Included here are 6 crystals that contain indium, each with its formation energy and elastic constant C33. The calculations were carried out in GPAW at the PBE+D3(BJ) level.

| crystal | formation energy (eV/atom) | C33 (GPa) |
|---|---|---|
| GaInS2 (P3m1) | -0.644 | 37.69 |
| GaInS2 (R3m) | -0.645 | 38.19 |
| InTe (R3m) | -0.274 | 34.33 |
| GaInSe2 (R3m) | -0.506 | 36.63 |
| LaInTe3 (P3m1) | -0.825 | 36.73 |
| In4Te2SeS (P3m1) | -0.382 | 35.25 |

Across the set, formation energy ranges from -0.825 eV/atom for LaInTe3 to -0.274 eV/atom for InTe. As a rule, though not without exception, a higher formation energy is accompanied by a lower elastic constant C33 in this set. The trend does not hold for GaInS2 (P3m1) and LaInTe3. Although GaInS2 (P3m1) has the higher formation energy of the two (-0.644 eV/atom versus -0.825 eV/atom), its elastic constant C33 of 37.69 GPa is higher than that of LaInTe3 (36.73 GPa).